## Maximum shift of a host atom, gap between filled and empty levels and outward shift of the neighbours for a set of oxygen vacancies

This table records the maximum shift of a host atom, gap between filled and empty levels and outward shift of the neighbours calculated for 8 oxygen vacancies. The unnamed code was used with r2SCAN+rVV10 throughout.

```
crystal      crystal structure                                               defect  max. shift of a host atom (Å)  gap between filled and empty levels (eV)  mean outward shift of neighbours (Å)
CrO3                      Ama2            O vacancy (site 2 of 3), cell of 31 atoms                          1.148                                       0.7                                  1.15
Sc2AlGaO6                   R3            O vacancy (site 2 of 2), cell of 39 atoms                          0.208                                       2.4                                 -0.01
Ba3SrMo4O16                 P1           O vacancy (site 7 of 16), cell of 23 atoms                          0.327                                       1.7                                  0.09
CaCl2O4                      –                   O vacancy, sheet, cell of 27 atoms                          0.637                                       3.1                                 -0.63
BaO2                      Pnma            O vacancy (site 1 of 2), cell of 23 atoms                          1.106                                       3.9                                 -1.09
Mg2ZnCdO4               P4/mmm  O vacancy (next to 2 Cd and 4 Mg), cell of 31 atoms                          0.647                                       1.8                                 -0.09
LiGaMo2O8                  P-1            O vacancy (site 6 of 8), cell of 23 atoms                          0.219                                       1.5                                 -0.12
ScZn3AlO6                  R3m            O vacancy (site 6 of 6), cell of 32 atoms                          0.417                                       1.4                                 -0.07
```

The calculated gap between filled and empty levels was largest for the O vacancy in BaO2 (3.9 eV) and smallest for the O vacancy in CrO3 (0.7 eV). Crystals with a larger gap between filled and empty levels mostly had a smaller outward shift of the neighbours. The tendency did not hold for the O vacancy in Sc2AlGaO6 and the O vacancy in LiGaMo2O8. The O vacancy in Sc2AlGaO6 had a gap between filled and empty levels of 2.4 eV and an outward shift of the neighbours of -0.01 Å, while the O vacancy in LiGaMo2O8 had 1.5 eV and -0.12 Å, so the larger gap between filled and empty levels came with the larger outward shift of the neighbours.